## Crystals of three elements, calculated formation energy, volume per atom and density

We calculated formation energy, volume per atom and density for 10 crystals of three elements with PBE, using Quantum ESPRESSO. The table gives the results.

| crystal | structure | formation energy (eV/atom) | volume per atom (Å³) | density (g/cm³) |
|---|---|---|---|---|
| Cs3BrCl2 | Immm | −1.971 | 46.186 | 3.29 |
| Sn2SeS | R-3m | −0.419 | 26.318 | 5.50 |
| Ca2CdGe | Fmmm | −0.467 | 25.637 | 4.29 |
| TaNbBi2 | Imm2 | 0.443 | 23.247 | 12.35 |
| In2AsN | Pmn2_1 | 0.095 | 21.723 | 6.09 |
| RbIO4 | I4_1/a | −0.710 | 20.685 | 3.70 |
| ZrTiO4 | Pmn2_1 | −3.176 | 19.260 | 2.92 |
| ScGa5N6 | P3m1 | −0.627 | 12.234 | 5.40 |
| Mn3GaC | Pm-3m | −0.158 | 11.034 | 7.42 |
| Si2GeN4 | I-42d | −0.656 | 10.359 | 4.23 |

- The density and the formation energy largely follow each other: a higher density usually comes with a higher formation energy.
- An exception: the density of ScGa5N6 is higher than that of Ca2CdGe (5.40 g/cm³ against 4.29 g/cm³), whereas its formation energy is lower (−0.627 eV/atom against −0.467 eV/atom).
- TaNbBi2 has the highest formation energy in the table, 0.443 eV/atom. The lowest formation energy, −3.176 eV/atom, belongs to ZrTiO4.